Computed values for crystals that contain silicon: density and volume per atom

Calculated density and volume per atom are given for 8 crystals that contain silicon. The calculations were done with WC in SIESTA. No calculation gives the mean atomic mass. It is read from the formula.

| crystal | structure | mean atomic mass (u) | density (g/cm³) | volume per atom (Å³) |
|---|---|---|---|---|
| Hf3Ta5Si8 | Pm | 104.1 | 10.987 | 15.73 |
| Zr3Hf5Si8 | Pm | 86.9 | 8.477 | 17.03 |
| TaSiSnC | P3m1 | 84.9 | 8.471 | 16.65 |
| Hf3Ti5Si8 | Pm | 62.5 | 6.681 | 15.53 |
| Si3Ge2SnC2 | Cm | 46.5 | 4.752 | 16.26 |
| SiGe3 | P-4m2 | 61.5 | 4.524 | 22.57 |
| ZnSiP2 | I-42d | 38.9 | 3.386 | 19.05 |
| CaSi | Cmcm | 34.1 | 2.449 | 23.11 |

- Of all entries, the volume per atom of CaSi is largest (23.11 Å³). That of Hf3Ti5Si8 is smallest (15.53 Å³).
- When the crystals are compared, a larger volume per atom is usually matched by a lower density.
- Zr3Hf5Si8 is an exception. Its volume per atom is larger than that of Hf3Ti5Si8 (17.03 Å³ against 15.53 Å³). Yet its density, 8.477 g/cm³, is higher than that of Hf3Ti5Si8, 6.681 g/cm³.
- A larger volume per atom is found for Zr3Hf5Si8 than for Hf3Ti5Si8. Even so, Zr3Hf5Si8 is denser. Density is the mean atomic mass divided by the volume per atom, and the mean atomic mass of Zr3Hf5Si8 is 86.9 u, against 62.5 u for Hf3Ti5Si8. The heavier atoms are the reason.